Set: 7 crystals of space group P-1 that contain oxygen. Quantities: lattice parameter b and minimum direct gap. Source: PBEsol calculations in GPAW.

| crystal | b (Å) | minimum direct gap (eV) |
|---|---|---|
| VCdBiO6 | 6.884 | 0.85 |
| TaVO5 | 5.401 | 1.79 |
| VCdAsO6 | 6.718 | 1.48 |
| Hf2SiSnO8 | 5.523 | 2.97 |
| TaVCdO6 | 6.858 | 2.25 |
| Rb4SiO4 | 6.839 | 2.79 |
| BaCdAs2O7 | 7.325 | 2.69 |

The lattice parameter b and the minimum direct gap show no clear relation in this table. Of all entries, BaCdAs2O7 shows the largest lattice parameter b, 7.325 Å. At the other end is TaVO5, with 5.401 Å. VCdBiO6 and TaVCdO6 have nearly the same lattice parameter b, 6.884 Å and 6.858 Å. Their minimum direct gap differs clearly: 0.85 eV against 2.25 eV.